The table below lists the formation energy, band gap, density and mean nearest-neighbour distance of 6 crystals of space group I4_1md, calculated with mBEEF in VASP.

<table>
<tr><th>crystal</th><th>formation energy (eV/atom)</th><th>band gap (eV)</th><th>density (g/cm³)</th><th>mean nearest-neighbour distance (Å)</th></tr>
<tr><td>HfWO4</td><td>-2.723</td><td>0.0</td><td>10.053</td><td>1.9789</td></tr>
<tr><td>TaP</td><td>-0.882</td><td>0.0</td><td>11.471</td><td>2.5029</td></tr>
<tr><td>IrWO4</td><td>-1.360</td><td>0.0</td><td>11.026</td><td>1.9567</td></tr>
<tr><td>RuWO4</td><td>-1.750</td><td>0.3</td><td>8.843</td><td>1.9237</td></tr>
<tr><td>Ga2TeSe2</td><td>-0.550</td><td>2.3</td><td>4.689</td><td>2.4598</td></tr>
<tr><td>Ga2TeS2</td><td>-0.648</td><td>2.6</td><td>4.072</td><td>2.3540</td></tr>
</table>

In most cases, the crystal with the larger band gap has the lower density. The density ranges from 4.072 g/cm³ for Ga2TeS2 to 11.471 g/cm³ for TaP.